Crystals that contain fluorine: volume per atom and formation energy

Calculations with PET-MAD-S 1.6 in UPET were carried out for 18 crystals that contain fluorine. The table lists the resulting volume per atom and formation energy.

| crystal | structure | volume per atom (Å³) | formation energy (eV/atom) |
|---|---|---|---|
| HfInN2F | P-6m2 | 13.93 | -1.0625 |
| CsTlBrF2 | Imm2 | 27.76 | -2.0906 |
| MgZnF4 | I4_1/amd | 10.16 | -3.0870 |
| CdCuPF | P-6m2 | 17.41 | -0.7426 |
| Sb4As2PNF2 | Cm | 22.97 | -0.4052 |
| CaZnF4 | I4_1/a | 12.68 | -3.4327 |
| CaHgF4 | P4/mmm | 13.89 | -2.9548 |
| CsSrF3 | cubic perovskite | 21.61 | -3.7070 |
| BaCdAsF | P4/nmm | 23.47 | -2.1123 |
| CaCdF4 | P4/mmm | 13.23 | -3.3954 |
| BaMgF4 | R-3m | 14.77 | -3.8002 |
| BaLiGaF6 | P-31c | 14.53 | -3.4611 |
| Mg2NF | P-3m1 | 11.59 | -1.7695 |
| KAl2TlF8 | Cmmm | 13.33 | -3.4699 |
| LaScF6 | P2/m | 14.80 | -4.2142 |
| Tl2SnF6 | Fm-3m | 18.18 | -2.4517 |
| CaBPF10 | P-62m | 11.93 | -3.2835 |
| Ca4Cl5F3 | P-43m | 21.05 | -3.1124 |

The formation energy ranged from -4.2142 eV/atom for LaScF6 to -0.4052 eV/atom for Sb4As2PNF2. The data showed no consistent trend between the formation energy and the volume per atom. Of the entries, 3 contain nitrogen. Their mean formation energy was -1.0791 eV/atom, against -3.0210 eV/atom for the others.